Computed values of the change in volume per atom and distance to the site's neighbours are given for 8 arsenic-doped crystals. We used PBE+D3(BJ) within the unnamed code.

```
crystal     crystal structure                      defect  change in volume (%)  mean distance to neighbours (Å)
SiSnS4                  P-4m2  As-doped, cell of 24 atoms                 0.713                           2.3895
ZrTiSe2S2                P3m1  As-doped, cell of 24 atoms                −0.308                           2.5428
NbWSeS3                  P3m1  As-doped, cell of 24 atoms                 0.022                           2.5436
WS2                       R3m  As-doped, cell of 36 atoms                −0.480                           2.5443
Ga3InTeSe3               P3m1  As-doped, cell of 32 atoms                −2.085                           2.6260
Hf2Te2SeS                  Cm  As-doped, cell of 36 atoms                −0.265                           2.6300
InTe                      R3m  As-doped, cell of 28 atoms                −2.085                           2.6355
Zr3Se4S2                   R3  As-doped, cell of 36 atoms                −0.822                           2.6514
```

Crystals with a larger change in volume per atom tend to have a smaller distance to the site's neighbours. The trend is not strict. Compare As-doped Hf2Te2SeS with As-doped WS2. The change in volume per atom is larger for As-doped Hf2Te2SeS (−0.265 % against −0.480 %). The distance to the site's neighbours is larger for As-doped Hf2Te2SeS (2.6300 Å against 2.5443 Å). We separate the 3 crystals that contain tellurium from the rest. Their mean change in volume per atom is −1.478 %, against −0.175 % for the others.